### Calculated maximum gap near the Fermi level and distance to the site's neighbours of point defects in crystals that contain cadmium

Here are 9 point defects in crystals that contain cadmium with their maximum gap near the Fermi level and distance to the site's neighbours. Every value was computed with r2SCAN, and the runs were done in the unnamed code.

```json
[
  {"crystal": "CdAg2SnSeS3", "crystal structure": "Cm", "defect": "16.7% Cl", "max. gap near the Fermi level (eV)": 0.4, "mean distance to neighbours (Å)": 2.795},
  {"crystal": "CdS", "crystal structure": "rock salt", "defect": "12.5% Lu", "max. gap near the Fermi level (eV)": 0.9, "mean distance to neighbours (Å)": 2.720},
  {"crystal": "ZnCdTe2", "crystal structure": "R3m", "defect": "25% Al", "max. gap near the Fermi level (eV)": 1.2, "mean distance to neighbours (Å)": 2.713},
  {"crystal": "Mg2CdSe3", "crystal structure": "Cc", "defect": "5.56% As", "max. gap near the Fermi level (eV)": 1.4, "mean distance to neighbours (Å)": 2.634},
  {"crystal": "BeCdSn2P4", "crystal structure": "I-4", "defect": "Sb-doped, cell of 32 atoms", "max. gap near the Fermi level (eV)": 1.0, "mean distance to neighbours (Å)": 2.561},
  {"crystal": "MgCd2Se3", "crystal structure": "Cmc2_1", "defect": "Cu-doped, cell of 24 atoms", "max. gap near the Fermi level (eV)": 1.2, "mean distance to neighbours (Å)": 2.433},
  {"crystal": "MgZn2CdS4", "crystal structure": "P3m1", "defect": "Al-doped, cell of 32 atoms", "max. gap near the Fermi level (eV)": 2.5, "mean distance to neighbours (Å)": 2.283},
  {"crystal": "CdCu2SiS4", "crystal structure": "Pmn2_1", "defect": "Ge-doped, cell of 32 atoms", "max. gap near the Fermi level (eV)": 1.2, "mean distance to neighbours (Å)": 2.241},
  {"crystal": "ScInCdO4", "crystal structure": "R3m", "defect": "Zr-doped, cell of 28 atoms", "max. gap near the Fermi level (eV)": 1.9, "mean distance to neighbours (Å)": 2.184}
]
```

The largest distance to the site's neighbours belongs to CdAg2SnSeS3 with 16.7% Cl and the smallest distance to the site's neighbours to Zr-doped ScInCdO4, with 2.795 Å and 2.184 Å respectively. The maximum gap near the Fermi level and the distance to the site's neighbours pull in opposite directions. A larger maximum gap near the Fermi level usually means a smaller distance to the site's neighbours. An exception to this trend shows up with ZnCdTe2 with 25% Al and Sb-doped BeCdSn2P4. Although ZnCdTe2 with 25% Al has the larger maximum gap near the Fermi level of the two (1.2 eV against 1.0 eV), its distance to the site's neighbours is larger, at 2.713 Å against 2.561 Å.